The table lists gap between filled and empty levels and maximum atomic spin moment for 6 point defects in crystals that contain silicon, calculated with PBEsol0 in VASP. Geometries come from an earlier relaxation with PBE.

```
crystal	crystal structure	defect	gap between filled and empty levels (eV)	max. spin moment of an atom (μB)
Si2GeN4	I-42d	25% In	0.000	0.189
Si5GeN8	Pm	Si vacancy (site 4 of 5), cell of 27 atoms	0.000	0.718
Si2Ge3SnN8	Pm	Ge vacancy (site 3 of 3), cell of 27 atoms	1.660	0.704
HfSi2SnO8	I-4m2	25% B	1.833	0.223
Si3N4	I-43d	C-doped, cell of 28 atoms	3.067	0.377
TiSiO4	C2	P-doped, cell of 36 atoms	3.412	0.380
```

Knowing the maximum atomic spin moment of a crystal here says little about its gap between filled and empty levels.